## Minimum direct gap and density of crystals of three elements

I calculated the minimum direct gap and density of 8 crystals of three elements with PBEsol in SIESTA 5.4.2, and the table below lists the results. The mean atomic mass is fixed by the formula, so it is not part of the calculated results.

```
crystal  structure  minimum direct gap (eV)  mean atomic mass (u)  density (g/cm³)
Ga6P5N        C222                     0.80                    49              4.3
BaZrN2      P4/nmm                     0.87                    64              5.9
B3AsN2       I-4m2                     0.92                    23              4.6
KAuF6         R-3m                     1.86                    44              4.8
Ba4CaO5     I4/mmm                     2.10                    67              5.7
KLaS2         R-3m                     2.68                    61              3.6
LaLuO3        P3m1                     4.30                    72              8.4
LiAlO2        R-3m                     6.28                    16              3.4
```

On the whole the density goes up with the mean atomic mass, with some exceptions. I note KLaS2 as an exception. Against B3AsN2, it has the higher mean atomic mass (61 u against 23 u), while its density is lower (3.6 g/cm³ against 4.6 g/cm³). Although the atoms of KLaS2 are heavier than those of B3AsN2, it comes out less dense, because each atom occupies 28.26 Å³ while in B3AsN2 it is 8.18 Å³.